Crystals that contain lutetium: calculated Young's modulus and transverse speed of sound

For 10 crystals that contain lutetium, the Young's modulus and transverse speed of sound given below were computed with the unnamed plane-wave code at the r2SCAN level. The mean atomic mass is not a computed quantity but follows directly from the chemical formula.

```
crystal       structure  Young's modulus (GPa)  mean atomic mass (u)  transverse speed of sound (km/s)
LuSc2AlO6            R3                 234.05                 38.79                               4.0
Lu2VAsO8          I-4m2                 166.20                 50.32                               3.1
LuNbO4             P2/c                 182.06                 55.31                               3.0
Lu2MgHfO6            R3                 197.80                 64.87                               3.0
Lu3InN4          I4/mmm                 320.74                 86.97                               3.5
LuNi2       cubic Laves                 156.79                 97.45                               2.3
LuYCu2          Heusler                 101.72                 97.74                               2.2
NaLuRhSb          F-43m                 119.53                105.66                               2.2
Lu5Sn3         P6_3/mcm                 126.46                153.87                               2.3
LuAuSn     half-Heusler                 124.26                163.55                               2.1
```

In general, the transverse speed of sound is higher where the Young's modulus is higher, although the relation is not strict. A counterexample is given by Lu2MgHfO6 and Lu2VAsO8. With a Young's modulus of 197.80 GPa, Lu2MgHfO6 exceeds Lu2VAsO8 (166.20 GPa) in this respect, but its transverse speed of sound, 3.0 km/s, is lower than the 3.1 km/s found for Lu2VAsO8. Of all entries, Lu3InN4 shows the highest Young's modulus, 320.74 GPa, whereas the Young's modulus of LuYCu2, 101.72 GPa, is the lowest.